Below are 17 crystals of space group P6_3/mmc with their minimum direct gap, elastic constant C44 and bulk modulus. All values are calculated: PBEsol, run in Quantum ESPRESSO.

| crystal | minimum direct gap (eV) | C44 (GPa) | bulk modulus (GPa) |
|---|---|---|---|
| SrIF | 3.59 | 21.0 | 41.5 |
| Li3As | 1.79 | 22.1 | 36.3 |
| Li3P | 2.05 | 25.5 | 40.9 |
| LiO | 2.15 | 38.0 | 77.2 |
| MgF2 | 5.72 | 21.5 | 76.0 |
| AlCuO2 | 2.45 | 38.9 | 183.9 |
| LiTaTe2 | 0.95 | 36.3 | 57.2 |
| Li3N | 2.15 | 43.9 | 68.7 |
| LiTaO2 | 1.93 | 64.9 | 172.8 |
| Na3P | 0.43 | 11.2 | 25.9 |
| AlInO3 | 2.66 | 114.7 | 197.7 |
| GaCuO2 | 1.71 | 30.5 | 170.4 |
| ScAuO2 | 1.93 | 18.4 | 150.9 |
| ZnMoN2 | 1.55 | 61.2 | 277.3 |
| KTaO2 | 1.02 | 77.1 | 160.3 |
| ScAgO2 | 2.70 | 12.4 | 137.8 |
| LiNbO2 | 1.67 | 63.1 | 164.9 |

Of all entries, ZnMoN2 has the highest bulk modulus (277.3 GPa) and Na3P the lowest (25.9 GPa). A higher elastic constant C44 tends to go with a higher bulk modulus, though not in every case. One exception: Li3P has a higher elastic constant C44 than ScAgO2, 25.5 GPa against 12.4 GPa, but its bulk modulus is lower, 40.9 GPa against 137.8 GPa.